### Table of crystals that contain oxygen with band gaps

Below are 15 crystals that contain oxygen. Their band gaps were calculated with PBE. The program was CP2K 2026.2. Before these calculations, all structures were relaxed with r2SCAN. The mean atomic mass comes from the formula alone. No calculation was needed for it.

| crystal | structure | band gap (eV) | mean atomic mass (u) |
|---|---|---|---|
| Si2CO6 | C222 | 6.75 | 18.24 |
| CO2 | P6_222 | 6.34 | 14.67 |
| Al2SiO5 | P-1 | 5.71 | 20.26 |
| LaAlO3 | R-3c | 3.80 | 42.78 |
| Hf2SiSnO8 | I-4m2 | 3.63 | 52.65 |
| MgTiO3 | R-3 | 3.57 | 24.03 |
| YNbZn2O6 | Cc | 3.13 | 40.86 |
| Ca4Nb2O9 | P-3m1 | 3.04 | 32.67 |
| Ca2OF2 | Cmmm | 3.00 | 26.83 |
| MnCO3 | R-3c | 2.57 | 22.99 |
| HfTi2GeO8 | Pmm2 | 2.39 | 39.57 |
| FeSbO3 | R3m | 1.00 | 45.12 |
| SrNbO3 | cubic perovskite | 0.00 | 45.70 |
| ZnSn2O3 | P-3m1 | 0.00 | 58.47 |
| Ba6GaBiO2 | P4/mmm | 0.00 | 113.47 |

Split the table into two groups. The 3 crystals that contain silicon have a mean band gap of 5.36 eV. The rest have a mean of 2.40 eV. Compare the band gap with the mean atomic mass. Where the band gap is larger, the mean atomic mass tends to be lower.

Not every pair follows the trend. For LaAlO3, the band gap is 3.80 eV and the mean atomic mass is 42.78 u. For MnCO3, they are 2.57 eV and 22.99 u. So LaAlO3 has the larger band gap but the higher mean atomic mass. Compare Hf2SiSnO8 with HfTi2GeO8. The band gap is 3.63 eV for Hf2SiSnO8 and 2.39 eV for HfTi2GeO8. Hf2SiSnO8 thus has the larger band gap. Its mean atomic mass is nevertheless higher, with 52.65 u versus 39.57 u. This is another exception. Whether all of these crystals can be made is not answered by such calculations. Some of them have only been studied on paper.